Here we have 9 crystals with the wurtzite structure, and the table gives their band gaps as we calculate them with revPBE in Elk. The geometry comes from another method: we relax each crystal structure with PBEsol before computing anything else. We don't compute the mean atomic mass. It follows directly from the chemical formula.

```
crystal  band gap (eV)  mean atomic mass (u)
AlN                4.2                 20.49
GeC                2.4                 42.32
SiC                2.3                 20.05
AlP                2.0                 28.98
AlAs               1.8                 50.95
AlSb               1.1                 74.37
SnC                1.0                 65.36
SiGe               0.5                 50.36
InN                0.0                 64.41
```

Of all these crystals, InN shows the smallest band gap at 0.0 eV, while AlN reaches 4.2 eV, the largest band gap here. The table shows a clear tendency. Crystals whose band gap is larger mostly have a mean atomic mass that is lower.

Take AlSb and SiGe. The band gap of AlSb is larger, 1.1 eV against 0.5 eV, but its mean atomic mass, 74.37 u, is higher than that of SiGe, 50.36 u. The band gap decreases all the way along this series, where only one element moves down its group: AlN 4.2 eV, AlP 2.0 eV, AlAs 1.8 eV, AlSb 1.1 eV.